## Point defects in crystals that contain bromine: maximum atomic spin moment, outward shift of the neighbours and maximum shift of a host atom

For this exercise we computed the maximum atomic spin moment, outward shift of the neighbours and maximum shift of a host atom of 7 point defects in crystals that contain bromine with rVV10, using the unnamed plane-wave code, and collected the results in the following table.

```
crystal	crystal structure	defect	max. spin moment of an atom (μB)	mean outward shift of neighbours (Å)	max. shift of a host atom (Å)
GaNiS2Br2	Pmm2	Ni vacancy, cell of 23 atoms	0.001	0.182	0.461
Ge3I5Br	P3m1	I vacancy (site 2 of 5), cell of 35 atoms	0.185	-0.210	0.470
PbBr2	P3m1	Br-on-Pb antisite (site 2 of 3), cell of 36 atoms	0.214	0.044	0.703
ThCa2HfBr12	Pmm2	Br vacancy (site 3 of 8), cell of 31 atoms	0.232	0.168	0.219
ThBaBr6	Pmma	Br vacancy (7-fold site), cell of 31 atoms	0.266	-0.013	0.461
CrSBr	Pmmn	S vacancy, cell of 35 atoms	2.976	0.085	0.154
Mg2FeBr5Cl	P3m1	Mg vacancy (next to 6 Br), cell of 35 atoms	3.530	0.040	0.087
```

- As a rule, though not without exceptions, the crystals whose maximum shift of a host atom is larger are those whose maximum atomic spin moment is smaller.
- Not every pair follows the trend. Compare the Br-on-Pb antisite in PbBr2 and the Ni vacancy in GaNiS2Br2: the maximum shift of a host atom is 0.703 Å for the Br-on-Pb antisite in PbBr2 and 0.461 Å for the Ni vacancy in GaNiS2Br2, while the maximum atomic spin moment is 0.214 μB and 0.001 μB, so here the maximum atomic spin moment is larger for the crystal whose maximum shift of a host atom is larger.
- As for the maximum atomic spin moment, the two ends of the range are marked by the Mg vacancy in Mg2FeBr5Cl with 3.530 μB and by the Ni vacancy in GaNiS2Br2 with 0.001 μB.